Using the unnamed code, the density of states near the Fermi level and maximum shift of a host atom were calculated at the PBEsol level for 12 point defects in crystals that contain hafnium, and the values are summarised in the following table.

| crystal | crystal structure | defect | DOS within 0.4 eV of the Fermi level (states/eV per atom) | max. shift of a host atom (Å) |
|---|---|---|---|---|
| Hf2Ti3C2N3 | R3m | Ti vacancy (site 3 of 3), cell of 39 atoms | 0.275 | 0.09 |
| HfTi4N4 | I4/m | Ti-on-Hf antisite, cell of 36 atoms | 0.461 | 0.06 |
| Zr5HfN6 | P2/m | N vacancy (site 4 of 4), cell of 23 atoms | 0.326 | 0.05 |
| HfReSi | P-62m | Si vacancy (9-fold site), cell of 26 atoms | 0.462 | 0.05 |
| Hf2V2SiGe | P4mm | Si-on-Ge antisite, cell of 24 atoms | 0.467 | 0.02 |
| HfTiCN | R-3m | C vacancy, cell of 31 atoms | 0.316 | 0.08 |
| HfNbW2O8 | P2/m | O vacancy (next to 2 Nb and 1 W), cell of 23 atoms | 0.363 | 0.51 |
| Hf2Cu | I4/mmm | H interstitial, −0.8% biaxial strain in the (001) plane, cell of 28 atoms | 0.594 | 0.13 |
| Hf2Ta3C5 | Immm | Ta-on-Hf antisite, cell of 30 atoms | 0.280 | 0.04 |
| ZrHfTi2Si8 | Amm2 | Si vacancy (site 4 of 6), cell of 35 atoms | 0.285 | 0.10 |
| Hf2CoCu | P4/mmm | Hf vacancy, cell of 31 atoms | 0.798 | 0.26 |
| HfTiNbN3 | Imm2 | Hf vacancy, cell of 29 atoms | 0.357 | 0.19 |

The data show no consistent trend linking the maximum shift of a host atom to the density of states near the Fermi level. The density of states near the Fermi level of the O vacancy in HfNbW2O8 (0.363 states/eV per atom) is close to that of the Hf vacancy in HfTiNbN3 (0.357 states/eV per atom), whereas their maximum shifts of a host atom differ appreciably (0.51 Å and 0.19 Å). Of the crystals considered, the O vacancy in HfNbW2O8 has the largest maximum shift of a host atom, at 0.51 Å, whereas the Si-on-Ge antisite in Hf2V2SiGe, at 0.02 Å, has the smallest.